Results of a calculation of elastic constant C44 and elastic constant C12 for crystals that contain magnesium

In a series of SevenNet calculations with SevenNet-0, the elastic constant C44 and elastic constant C12 were determined for 8 crystals that contain magnesium, and the table summarizes the outcome.

| crystal | C44 (GPa) | C12 (GPa) |
|---|---|---|
| Mg3HgSeS3 (P3m1) | 14 | 38.5 |
| MgGeO3 (R32) | 84 | 130.5 |
| MgRu2 (cubic Laves) | 43 | 170.8 |
| Mg5Cd3S8 (P-4) | 28 | 46.3 |
| MgCdSn2O6 (R3) | 40 | 120.3 |
| MgAl2S4 (spinel) | 48 | 66.4 |
| MgSe (zinc blende) | 28 | 40.0 |
| Mg2SiSnAs4 (I-4) | 18 | 40.9 |

Within the table, MgRu2 has the highest elastic constant C12, at 170.8 GPa, while Mg3HgSeS3 has the lowest, at 38.5 GPa. On the whole, the elastic constant C44 is higher where the elastic constant C12 is higher, even if not every pair of crystals follows this pattern. Not all crystals follow the trend, as MgRu2 and MgGeO3 show. The elastic constant C12 is higher for MgRu2 (170.8 GPa versus 130.5 GPa), but the elastic constant C44 of MgRu2, 43 GPa, is lower than that of MgGeO3, 84 GPa. Splitting the table into the 3 crystals that contain sulfur and the rest, we obtain mean elastic constant C12 values of 50.4 GPa and 100.5 GPa, respectively.